So what's in the table: 7 crystals of space group P-3m1, with Young's modulus, elastic constant C33 and minimum direct gap for each, worked out using vdW-DF-C09 in SIESTA 5.4.2.

```
crystal   Young's modulus (GPa)  C33 (GPa)  minimum direct gap (eV)
La2O3                     138.6      141.5                     3.90
HfSeS                      72.4       50.6                     1.06
In2O3                     106.4      148.9                     0.56
Ag2PbS2                    56.6       93.6                     0.39
Mg3P2                      81.7       96.5                     1.75
Sc2Zn2S5                   89.0       83.7                     1.80
CdH2O2                     72.6       71.9                     2.01
```

Roughly speaking, crystals with a higher Young's modulus tend to have a higher elastic constant C33 too. It doesn't hold for CdH2O2 compared with Ag2PbS2. Its Young's modulus is higher (72.6 GPa against 56.6 GPa), yet its elastic constant C33, at 71.9 GPa, is lower than that of Ag2PbS2, at 93.6 GPa. Of all the crystals listed, La2O3 comes out with the highest Young's modulus, 138.6 GPa, while Ag2PbS2 has the lowest, 56.6 GPa. Averaged over the 3 crystals that contain oxygen, Young's modulus comes to 105.9 GPa. For all the others it's 74.9 GPa.